**Computed mean nearest-neighbour distance and surface energy of films that contain yttrium**

The data set covers 9 films that contain yttrium. For each crystal it gives mean nearest-neighbour distance and surface energy, calculated with SevenNet-l3i5 using SevenNet 0.13.0.

<table>
<tr><th>crystal</th><th>crystal structure</th><th>film</th><th>mean nearest-neighbour distance (Å)</th><th>surface energy (J/m²)</th></tr>
<tr><td>YPO4(110)</td><td>I4_1/amd</td><td>7.3 Å</td><td>1.68</td><td>0.85</td></tr>
<tr><td>YAl2N3(10-10)</td><td>P-3m1</td><td>5.4 Å</td><td>1.87</td><td>2.44</td></tr>
<tr><td>LaYSc2O6(010)</td><td>Cm</td><td>6.9 Å</td><td>2.06</td><td>1.03</td></tr>
<tr><td>YAgF4(11-20)</td><td>R-3m</td><td>4.0 Å</td><td>2.21</td><td>0.25</td></tr>
<tr><td>YScInN3(010)</td><td>Imm2</td><td>9.4 Å</td><td>2.28</td><td>0.80</td></tr>
<tr><td>YIn2N3(001)</td><td>Immm</td><td>19.9 Å</td><td>2.31</td><td>1.57</td></tr>
<tr><td>YPt2Ge2(110)</td><td>P4/nmm</td><td>8.4 Å</td><td>2.60</td><td>0.86</td></tr>
<tr><td>YGaPt(10-10)</td><td>P-62m</td><td>6.3 Å</td><td>2.73</td><td>1.14</td></tr>
<tr><td>YGe(010)</td><td>Cmcm</td><td>5.4 Å</td><td>2.82</td><td>0.75</td></tr>
</table>

Sorting by mean nearest-neighbour distance gives no clear order in surface energy. The 3 crystals that contain nitrogen have a mean surface energy of 1.60 J/m². The others have a mean of 0.81 J/m².